The table below lists the Poisson's ratio, elastic constant C11 and elastic constant C44 of 11 crystals of two elements. All values were calculated with r2SCAN+D3(BJ) in GPAW.

\begin{tabular}{lrrrr}
\hline
crystal & structure & Poisson's ratio & C11 (GPa) & C44 (GPa) \\
\hline
SnBr4 & P-43m & 0.221 & 10.30 & 4.8 \\
Rb2Se & antifluorite & 0.323 & 26.38 & 5.9 \\
CdI2 & P4\_2/nmc & 0.307 & 32.34 & 7.4 \\
AuCl & P4\_2/ncm & 0.364 & 28.30 & 8.1 \\
ZnCl2 & P4\_2/nmc & 0.282 & 64.97 & 11.3 \\
TiS2 & CdI2 type & 0.209 & 157.86 & 15.1 \\
SrTe & rock salt & 0.238 & 89.10 & 16.3 \\
CdS & zinc blende & 0.379 & 75.99 & 25.6 \\
Mg2Sn & antifluorite & 0.201 & 90.20 & 40.0 \\
GaP & wurtzite & 0.250 & 174.74 & 45.5 \\
CaB6 & Pm-3m & 0.252 & 459.91 & 46.7 \\
\hline
\end{tabular}

Of the crystals in the table, CaB6 had the highest elastic constant C11, at 459.91 GPa, and SnBr4 the lowest, at 10.30 GPa. In most cases, a higher elastic constant C44 was accompanied by a higher elastic constant C11. A comparison of CdS and TiS2 gave a contrary result: CdS had a higher elastic constant C44 (25.6 GPa, against 15.1 GPa for TiS2), but its elastic constant C11 was lower (75.99 GPa, against 157.86 GPa).